A look at the volume per atom, minimum direct gap and electronic permittivity of crystals that contain titanium

Here are 9 crystals that contain titanium, each with its volume per atom, minimum direct gap and electronic permittivity. None of these numbers is measured. They come from PBE calculations that I ran in VASP.

| crystal | structure | volume per atom (Å³) | minimum direct gap (eV) | electronic relative permittivity |
|---|---|---|---|---|
| HfTiPb2O6 | I4/m | 13.30 | 2.4 | 7.3 |
| Zr2HfTiO8 | Pmm2 | 11.13 | 2.3 | 6.1 |
| Ti2N2O | Cmc2_1 | 16.69 | 2.1 | 6.0 |
| BaSrTi2O6 | R3m | 12.93 | 2.4 | 5.7 |
| Sr2CaTi2O7 | I4mm | 12.91 | 2.2 | 5.5 |
| Hf3TiO8 | C2/m | 12.18 | 2.5 | 5.4 |
| Zr2TiSiO8 | I-4m2 | 11.89 | 3.5 | 4.7 |
| TiBe2GeO6 | R3 | 9.92 | 3.1 | 4.3 |
| TiSi3O8 | P3 | 17.98 | 4.3 | 2.4 |

Of all the crystals in the table, TiSi3O8 has the largest minimum direct gap, 4.3 eV. The smallest minimum direct gap, 2.1 eV, belongs to Ti2N2O. I see a general tendency for the electronic permittivity to be lower when the minimum direct gap is larger. It is a tendency, not a law. The rule does not hold for HfTiPb2O6 compared with Sr2CaTi2O7. Its minimum direct gap is larger (2.4 eV versus 2.2 eV), but its electronic permittivity is higher (7.3 versus 5.5).

I should mention that PBE usually overestimates volumes slightly, and the densities therefore come out slightly too low. Calculations like these cannot tell us whether all of these crystals can actually be made, and some of them exist only on paper.